**Table of Drude plasma energy and mean nearest-neighbour distance for crystals that contain silver**

For 16 crystals that contain silver, the table gives the Drude plasma energy and mean nearest-neighbour distance as calculated with r2SCAN in VASP.

| crystal | Drude plasma energy (eV) | mean nearest-neighbour distance (Å) |
|---|---|---|
| TiIn2Ag (P3m1) | 3.029 | 2.94 |
| Sc2GaAg (P4/mmm) | 4.365 | 2.94 |
| TiAg3 (P4/mmm) | 5.282 | 2.85 |
| AgPd2Sn (P-6m2) | 5.769 | 2.70 |
| InAgAu2Sb (P3m1) | 6.239 | 2.82 |
| AgPd2Sn (P4/mmm) | 6.638 | 2.81 |
| InAg2Au (P3m1) | 6.918 | 2.91 |
| AgAu2Sn (P-6m2) | 7.233 | 2.78 |
| InCuAg2 (P-6m2) | 7.571 | 2.76 |
| InCu2Ag (P-6m2) | 7.833 | 2.54 |
| AgAu5 (R32) | 8.141 | 2.89 |
| Cu2AgSn (P-6m2) | 8.236 | 2.54 |
| CuAgSn2 (P3m1) | 8.339 | 2.75 |
| InAg2Au (P4/mmm) | 8.479 | 2.90 |
| MgAg (CsCl type) | 8.644 | 2.86 |
| CdAg (CsCl type) | 9.315 | 2.90 |

With 9.315 eV, CdAg has the highest Drude plasma energy of all, while the Drude plasma energy of TiIn2Ag, 3.029 eV, is the lowest in the table. The table shows no clear relation between mean nearest-neighbour distance and Drude plasma energy. Although the mean nearest-neighbour distance of TiAg3 (2.85 Å) is close to that of MgAg (2.86 Å), their Drude plasma energies differ clearly, at 5.282 eV and 8.644 eV.